I calculated the density, degree of spin polarisation near the Fermi level, maximum atomic spin moment and density of states near the Fermi level for 13 crystals that contain osmium with PBEsol, using VASP, and put the results in the table below.

| crystal | structure | density (g/cm³) | degree of spin polarisation (%) | max. spin moment of an atom (μB) | DOS within 0.2 eV of the Fermi level (states/eV per atom) |
|---|---|---|---|---|---|
| Mg4OsN4 | P-43m | 5.1 | 17.34 | 0.97 | 0.60 |
| FeOs2Sn | Heusler | 15.6 | 23.92 | 2.98 | 0.91 |
| HoOs2Sn2 | I4/mmm | 12.3 | 46.43 | 3.49 | 1.49 |
| Sr2CaOsO6 | Fm-3m | 6.0 | 46.72 | 1.03 | 0.47 |
| HgOs4Pb | P-6m2 | 19.5 | 3.33 | 0.61 | 1.24 |
| GaFe4Os2Sn | Amm2 | 12.4 | 14.90 | 2.23 | 0.97 |
| Na2OsBr6 | Fm-3m | 4.7 | 84.36 | 1.37 | 0.49 |
| Sr2CdOsO6 | Fm-3m | 6.9 | 93.56 | 1.29 | 0.40 |
| K2OsBr6 | Fm-3m | 4.7 | 95.31 | 1.39 | 0.52 |
| CoOs | CsCl type | 17.0 | 63.43 | 1.20 | 1.67 |
| Sr2MgOsO6 | Fm-3m | 6.6 | 46.96 | 1.10 | 0.43 |
| FeOsBi2I2 | P2/m | 10.7 | 16.61 | 0.55 | 0.66 |
| Ca2MgOsO6 | Fm-3m | 5.6 | 27.17 | 0.88 | 0.45 |

A similar density doesn't mean a similar density of states near the Fermi level here. HoOs2Sn2 and GaFe4Os2Sn have 12.3 g/cm³ and 12.4 g/cm³, but 1.49 states/eV per atom and 0.97 states/eV per atom. Crystals with a higher density mostly have a higher density of states near the Fermi level as well, though not in every case. It doesn't hold for Sr2CdOsO6 and K2OsBr6. With 6.9 g/cm³ against 4.7 g/cm³, Sr2CdOsO6 has the higher density of the two, yet its density of states near the Fermi level (0.40 states/eV per atom) is lower than that of K2OsBr6 (0.52 states/eV per atom). Split the table by whether the crystals contain magnesium: the 3 that do average 5.8 g/cm³ in density, the others 11.0 g/cm³.